Computed density and volume per atom of crystals that contain nitrogen

Listed: 10 crystals that contain nitrogen, with their density and volume per atom from r2SCAN+rVV10 calculations in VASP. The column of mean atomic mass is derived from the formula alone.

```
crystal	structure	mean atomic mass (u)	density (g/cm³)	volume per atom (Å³)
Al2In4Sb3N3	P3m1	77	6.203	20.5
YN	P6_3/mmc	51	5.009	17.1
BSbN2	Cmm2	40	5.441	12.3
Nb2Cr2CN	P4mm	53	7.668	11.4
Zr2TaNbN4	Pmm2	64	9.403	11.3
GaB5SbN5	P3m1	26	4.342	10.1
Si3N4	I-43d	20	3.495	9.5
GaB5AsN5	P3m1	22	3.931	9.5
GaB5PN5	P3m1	19	3.359	9.3
CuN2	fluorite	31	5.707	8.9
```

Crystals with a higher mean atomic mass mostly have a larger volume per atom as well. Counterexample: CuN2 and Si3N4. Mean atomic mass: 31 u and 20 u. Volume per atom: 8.9 Å³ and 9.5 Å³. So CuN2 has the higher mean atomic mass and yet the smaller volume per atom. A further counterexample is Zr2TaNbN4 compared with YN. Its mean atomic mass is higher (64 u against 51 u), and its volume per atom is nevertheless smaller (11.3 Å³ against 17.1 Å³). The largest volume per atom belongs to Al2In4Sb3N3, at 20.5 Å³. The smallest belongs to CuN2, at 8.9 Å³.